## Results for point defects in crystals that contain cobalt: maximum atomic spin moment, outward shift of the neighbours, defect formation energy and density of states near the Fermi level

The table lists maximum atomic spin moment, outward shift of the neighbours, defect formation energy and density of states near the Fermi level for 14 point defects in crystals that contain cobalt, calculated with PBE in the unnamed plane-wave code.

```json
[
  {"crystal": "MnCo2Ni", "crystal structure": "Pmm2", "defect": "Co vacancy (next to 6 Co, 4 Mn and 2 Ni), cell of 31 atoms", "max. spin moment of an atom (μB)": 2.5, "mean outward shift of neighbours (Å)": 0.0, "defect formation energy (eV)": 1.747, "DOS within 0.4 eV of the Fermi level (states/eV per atom)": 1.43},
  {"crystal": "MnCoNi6", "crystal structure": "P4/mmm", "defect": "Ni-on-Mn antisite, cell of 32 atoms", "max. spin moment of an atom (μB)": 3.3, "mean outward shift of neighbours (Å)": 0.0, "defect formation energy (eV)": 0.496, "DOS within 0.4 eV of the Fermi level (states/eV per atom)": 1.26},
  {"crystal": "FeCo", "crystal structure": "R-3m", "defect": "Co vacancy, cell of 31 atoms", "max. spin moment of an atom (μB)": 2.6, "mean outward shift of neighbours (Å)": 0.0, "defect formation energy (eV)": 1.917, "DOS within 0.4 eV of the Fermi level (states/eV per atom)": 1.16},
  {"crystal": "Fe3CoNi8", "crystal structure": "Cmmm", "defect": "Co-on-Fe antisite (next to 2 Co and 10 Ni), cell of 24 atoms", "max. spin moment of an atom (μB)": 2.9, "mean outward shift of neighbours (Å)": 0.0, "defect formation energy (eV)": 0.447, "DOS within 0.4 eV of the Fermi level (states/eV per atom)": 0.92},
  {"crystal": "FeCoNiPt", "crystal structure": "P4/mmm", "defect": "Co vacancy, cell of 31 atoms", "max. spin moment of an atom (μB)": 3.0, "mean outward shift of neighbours (Å)": 0.0, "defect formation energy (eV)": 1.804, "DOS within 0.4 eV of the Fermi level (states/eV per atom)": 0.87},
  {"crystal": "AlFe2Co", "crystal structure": "P4/mmm", "defect": "Co vacancy, cell of 31 atoms", "max. spin moment of an atom (μB)": 2.4, "mean outward shift of neighbours (Å)": 0.0, "defect formation energy (eV)": 1.564, "DOS within 0.4 eV of the Fermi level (states/eV per atom)": 0.85},
  {"crystal": "Fe4Co3Ni", "crystal structure": "Im-3m", "defect": "Fe-on-Ni antisite, cell of 32 atoms", "max. spin moment of an atom (μB)": 2.8, "mean outward shift of neighbours (Å)": 0.0, "defect formation energy (eV)": -0.351, "DOS within 0.4 eV of the Fermi level (states/eV per atom)": 0.82},
  {"crystal": "AlCo", "crystal structure": "P2_13", "defect": "Al-on-Co antisite, cell of 32 atoms", "max. spin moment of an atom (μB)": 0.4, "mean outward shift of neighbours (Å)": 0.0, "defect formation energy (eV)": 1.200, "DOS within 0.4 eV of the Fermi level (states/eV per atom)": 0.81},
  {"crystal": "Fe6Co5Ni", "crystal structure": "Pmmm", "defect": "Co vacancy (site 2 of 3), cell of 23 atoms", "max. spin moment of an atom (μB)": 2.8, "mean outward shift of neighbours (Å)": -0.1, "defect formation energy (eV)": 1.491, "DOS within 0.4 eV of the Fermi level (states/eV per atom)": 0.81},
  {"crystal": "Co3Ag3Sn2", "crystal structure": "R-3m", "defect": "Co vacancy (11-fold site), cell of 31 atoms", "max. spin moment of an atom (μB)": 1.7, "mean outward shift of neighbours (Å)": 0.0, "defect formation energy (eV)": -0.247, "DOS within 0.4 eV of the Fermi level (states/eV per atom)": 0.80},
  {"crystal": "Co2Ni2SiGe", "crystal structure": "Pm", "defect": "Ni vacancy (next to 5 Co, 3 Ge, 3 Ni and 2 Si), cell of 23 atoms", "max. spin moment of an atom (μB)": 0.6, "mean outward shift of neighbours (Å)": 0.0, "defect formation energy (eV)": 1.176, "DOS within 0.4 eV of the Fermi level (states/eV per atom)": 0.76},
  {"crystal": "Fe2CoNiB4", "crystal structure": "Pm", "defect": "Fe-on-Ni antisite, cell of 32 atoms", "max. spin moment of an atom (μB)": 1.1, "mean outward shift of neighbours (Å)": 0.0, "defect formation energy (eV)": -0.035, "DOS within 0.4 eV of the Fermi level (states/eV per atom)": 0.62},
  {"crystal": "HfCoNiSi2", "crystal structure": "I-4m2", "defect": "Ni-on-Co antisite, cell of 25 atoms", "max. spin moment of an atom (μB)": 0.5, "mean outward shift of neighbours (Å)": 0.0, "defect formation energy (eV)": -0.082, "DOS within 0.4 eV of the Fermi level (states/eV per atom)": 0.60},
  {"crystal": "Co2Ni3PtSi6", "crystal structure": "Pm", "defect": "Co-on-Si antisite (site 2 of 6), cell of 24 atoms", "max. spin moment of an atom (μB)": 0.6, "mean outward shift of neighbours (Å)": 0.0, "defect formation energy (eV)": 1.607, "DOS within 0.4 eV of the Fermi level (states/eV per atom)": 0.52}
]
```

There is a general tendency for a higher density of states near the Fermi level to go with a larger maximum atomic spin moment. A departure from this pattern is seen for the Co vacancy in MnCo2Ni and the Co vacancy in FeCoNiPt. Their densities of states near the Fermi level are 1.43 states/eV per atom and 0.87 states/eV per atom, so the Co vacancy in MnCo2Ni has the higher density of states near the Fermi level, but the maximum atomic spin moments are 2.5 μB and 3.0 μB, so the maximum atomic spin moment of the Co vacancy in MnCo2Ni is smaller. Of the crystals in the table, 3 contain silicon. Their mean maximum atomic spin moment is 0.6 μB, against 2.3 μB for the others. All defects considered here are neutral. Their energies refer to atoms exchanged with the pure elements.